### Crystals of space group Pmm2: calculated mean nearest-neighbour distance and density

Below we give the mean nearest-neighbour distance and density for 15 crystals of space group Pmm2, as calculated with PET-MAD-S 1.6+D3(BJ) in UPET 0.3.1. We derive the mean atomic mass from each formula, independently of the calculations.

| crystal | mean atomic mass (u) | mean nearest-neighbour distance (Å) | density (g/cm³) |
|---|---|---|---|
| InB7P4N4 | 23 | 1.60 | 3.0 |
| B4P3N | 19 | 1.78 | 3.1 |
| B4As3N | 35 | 1.82 | 5.1 |
| TaNbO5 | 51 | 1.87 | 6.1 |
| B4Sb3N | 53 | 1.92 | 6.0 |
| HfTiPb2O6 | 74 | 2.03 | 9.1 |
| Sc2AlGaIn2N6 | 42 | 2.13 | 6.4 |
| ZrHfSe2O2 | 77 | 2.23 | 6.5 |
| Al4As3P | 45 | 2.41 | 3.4 |
| MgZn2CdTeS3 | 61 | 2.42 | 4.4 |
| Al4SbAsP2 | 46 | 2.43 | 3.3 |
| Al2Se2BrCl | 55 | 2.46 | 4.0 |
| AlInBiAs | 106 | 2.60 | 6.0 |
| AlGa3Sb4 | 90 | 2.65 | 5.3 |
| MgCdHg2Te4 | 131 | 2.80 | 6.3 |

Of all entries, MgCdHg2Te4 shows the largest mean nearest-neighbour distance, at 2.80 Å, while InB7P4N4 shows the smallest mean nearest-neighbour distance, at 1.60 Å. The mean nearest-neighbour distance and the mean atomic mass follow a common trend: where the mean nearest-neighbour distance is larger, the mean atomic mass is usually higher too. The trend does not hold for Al4SbAsP2 and HfTiPb2O6. Although the mean nearest-neighbour distance of Al4SbAsP2 is larger (2.43 Å against 2.03 Å), its mean atomic mass is lower (46 u against 74 u). We find a further counterexample in Sc2AlGaIn2N6 and TaNbO5. With 2.13 Å, Sc2AlGaIn2N6 has the larger mean nearest-neighbour distance, while TaNbO5 reaches 1.87 Å. The mean atomic mass of Sc2AlGaIn2N6, however, is lower, at 42 u compared with 51 u for TaNbO5. The series B4P3N 1.78 Å, B4As3N 1.82 Å, B4Sb3N 1.92 Å differs in one element only, taken down a group, and shows a mean nearest-neighbour distance that rises throughout.

Whether all of these crystals can be prepared remains open from such calculations, since some exist only on paper.